The table collects calculated elastic constant C13, mean nearest-neighbour distance and elastic constant C33 for 7 crystals of space group P-3m1. The method was PBE, and the program VASP.

\begin{tabular}{lrrr}
\hline
crystal & C13 (GPa) & mean nearest-neighbour distance (Å) & C33 (GPa) \\
\hline
CsTlCl2 & 10.6 & 3.358 & 28.66 \\
GaIn2N3 & 81.3 & 2.263 & 357.60 \\
SrMg2P2 & 27.0 & 2.715 & 99.44 \\
YGa2N3 & 81.8 & 2.228 & 367.02 \\
Zn2PbN2 & 78.8 & 2.239 & 157.24 \\
Rb2PdC2 & 9.0 & 2.191 & 217.31 \\
Mg2PbSe3 & 37.0 & 2.827 & 100.82 \\
\hline
\end{tabular}

By and large, the mean nearest-neighbour distance falls as the elastic constant C33 rises in this table, so that a higher elastic constant C33 usually means a smaller mean nearest-neighbour distance. The tendency has exceptions. One is GaIn2N3, which has a higher elastic constant C33 than Zn2PbN2 (357.60 GPa against 157.24 GPa) but a mean nearest-neighbour distance of 2.263 Å, larger than the 2.239 Å of Zn2PbN2. Of all the crystals listed, CsTlCl2 has the largest mean nearest-neighbour distance (3.358 Å) and Rb2PdC2 the smallest (2.191 Å).